## Calculated mean nearest-neighbour distance and band gap of crystals of space group C2

The table below lists the mean nearest-neighbour distance and band gap of 10 crystals of space group C2, which I calculated with PBEsol in VASP 6.6.1.

| crystal | mean nearest-neighbour distance (Å) | band gap (eV) |
|---|---|---|
| AlGaP2O8 | 1.577 | 4.947 |
| MgHgAs2O7 | 1.786 | 1.553 |
| LiNb2AgN3F3 | 1.939 | 1.224 |
| ZrHf2TiNb2N6 | 2.174 | 0.000 |
| Mg2Ge2SbAs2P | 2.446 | 0.646 |
| Ga3InHg2Se8 | 2.471 | 0.774 |
| K2Hg3Sn2S8 | 2.496 | 1.271 |
| Co3W2Mo3 | 2.506 | 0.000 |
| Li2In4Bi2SeS3 | 2.542 | 0.000 |
| Zn3Cd4HgTe8 | 2.687 | 0.595 |

On the whole, crystals with a larger band gap have a smaller mean nearest-neighbour distance, though the rule is not strict. Not every pair fits. For K2Hg3Sn2S8 and ZrHf2TiNb2N6 the band gap is 1.271 eV and 0.000 eV, the mean nearest-neighbour distance 2.496 Å and 2.174 Å, so K2Hg3Sn2S8 has the larger mean nearest-neighbour distance in spite of its larger band gap.